The table collects PET-MAD-S 1.6 results from UPET 0.3.1 for the elastic constant C13, Poisson's ratio, elastic constant C11 and transverse speed of sound of 10 crystals of space group R3.

```
crystal    C13 (GPa)  Poisson's ratio  C11 (GPa)  transverse speed of sound (km/s)
Zr3Ge3N8          61             0.26     222.08                              3.54
Zr3Si3N8          91             0.28     281.22                              4.24
Na2VBiO6          31             0.30     183.96                              2.65
Al7As6P           34             0.25     132.02                              3.40
Si3Ge3N8         117             0.27     458.34                              5.30
Li2ZrWO6          76             0.23     209.31                              3.59
Zr6CN3           100             0.23     328.87                              4.12
Li2NbVO6          56             0.29     188.35                              3.42
NaLiVBiO6          7             0.23     190.80                              2.56
HfCd2GeO6         99             0.35     301.16                              2.66
```

Of all crystals listed, Si3Ge3N8 shows the highest transverse speed of sound, at 5.30 km/s, while NaLiVBiO6 shows the lowest, at 2.56 km/s. The data show a broad trend in which the transverse speed of sound is higher where the elastic constant C13 is higher. HfCd2GeO6 departs from this trend: its elastic constant C13 is higher than that of Zr3Ge3N8 (99 GPa against 61 GPa), yet its transverse speed of sound is lower (2.66 km/s against 3.54 km/s). These calculations leave open whether all the crystals can be made, since some of them are known only from theory.